## A table of volume per atom, elastic constant C12 and Poisson's ratio for crystals of three elements

We worked through 11 crystals of three elements in the unnamed code, computing the volume per atom, elastic constant C12 and Poisson's ratio of each with PBEsol, and the results went into the table below.

<table>
<tr><th>crystal</th><th>structure</th><th>volume per atom (Å³)</th><th>C12 (GPa)</th><th>Poisson's ratio</th></tr>
<tr><td>Li2NbF6</td><td>P-31m</td><td>10.796</td><td>34.1</td><td>0.2643</td></tr>
<tr><td>Ga2In5As7</td><td>R3m</td><td>26.627</td><td>39.0</td><td>0.2899</td></tr>
<tr><td>NaTaO3</td><td>cubic perovskite</td><td>12.282</td><td>73.8</td><td>0.2625</td></tr>
<tr><td>KDyTe2</td><td>R-3m</td><td>34.414</td><td>15.8</td><td>0.2675</td></tr>
<tr><td>Li2HfF6</td><td>P-31m</td><td>10.992</td><td>30.1</td><td>0.2425</td></tr>
<tr><td>BaTiSe3</td><td>cubic perovskite</td><td>24.816</td><td>46.6</td><td>0.3114</td></tr>
<tr><td>MgCd2O3</td><td>P3m1</td><td>14.715</td><td>87.5</td><td>0.4086</td></tr>
<tr><td>MgCdO2</td><td>P4/nmm</td><td>11.380</td><td>94.8</td><td>0.3049</td></tr>
<tr><td>CdSbO3</td><td>R3</td><td>13.495</td><td>139.2</td><td>0.3708</td></tr>
<tr><td>Ga3AsN2</td><td>I-4m2</td><td>14.534</td><td>88.1</td><td>0.3048</td></tr>
<tr><td>Ga2In5N7</td><td>R3m</td><td>14.310</td><td>100.4</td><td>0.3207</td></tr>
</table>

For Poisson's ratio, the range ran from 0.2425 for Li2HfF6 up to 0.4086 for MgCd2O3. When we lined up Poisson's ratio against elastic constant C12, the crystals with a higher Poisson's ratio mostly had a higher elastic constant C12 too, though not in every case.

Take Ga2In5As7 and NaTaO3. Ga2In5As7 had a higher Poisson's ratio (0.2899 vs. 0.2625) but a lower elastic constant C12 (39.0 GPa vs. 73.8 GPa), which went against the trend. NaTaO3 and KDyTe2 had nearly the same Poisson's ratio, 0.2625 and 0.2675, but clearly different elastic constants C12, 73.8 GPa and 15.8 GPa.